My calculations with PET-MAD-S 1.6 in UPET gave the elastic constant C33, minimum optical phonon frequency, elastic constant C12 and elastic constant C44 of the 12 crystals of three elements shown in the table.

```
crystal    structure  C33 (GPa)  min. optical phonon at Γ (cm⁻¹)  C12 (GPa)  C44 (GPa)
Cs3Rb2Cl5     P4/mmm      40.18                             17.7       7.95          6
Cu2TeS         I-42d      91.05                             68.6      77.23         13
Tl2CS           R-3m     145.79                            -54.7      59.69         29
Zn4HgS5        I-4m2      96.58                             24.9      35.02         37
LiBeAs      P6_3/mmc      58.14                             71.8      52.18         18
TiNbSi2        P-6m2     317.76                            161.1     140.18        145
Zn2PbP2        P-4m2      99.99                             29.8      73.16          1
HfSiC2         P-4m2     200.23                            247.5      83.18         63
AlRuN2          R-3m     509.54                            149.8     271.59        181
InTlN2          P3m1     192.10                             42.4      95.75         37
HfTi3C4       P4/mmm     489.57                            135.7     129.03        161
Mg4Bi2O9       P-3c1     238.89                             73.8      99.96         74
```

I found the highest minimum optical phonon frequency for HfSiC2, at 247.5 cm⁻¹, while the lowest belongs to Tl2CS, at -54.7 cm⁻¹. There is a rough trend in the table. The crystals with a higher elastic constant C12 usually also have a higher minimum optical phonon frequency. For HfTi3C4 and HfSiC2, the relation is reversed. The elastic constant C12 of HfTi3C4 is higher (129.03 GPa against 83.18 GPa), but its minimum optical phonon frequency is lower (135.7 cm⁻¹ against 247.5 cm⁻¹). Likewise, Tl2CS has a higher elastic constant C12 than Zn4HgS5 (59.69 GPa and 35.02 GPa), while the minimum optical phonon frequency I calculated for Tl2CS, -54.7 cm⁻¹, is lower than the 24.9 cm⁻¹ I got for Zn4HgS5. I split the table into the 3 crystals that contain sulfur and the rest. The first group has a mean minimum optical phonon frequency of 12.9 cm⁻¹, the second one of 103.3 cm⁻¹.

The negative entries among the phonon frequencies are imaginary frequencies. Their presence tells me that this form of the structure is not stable.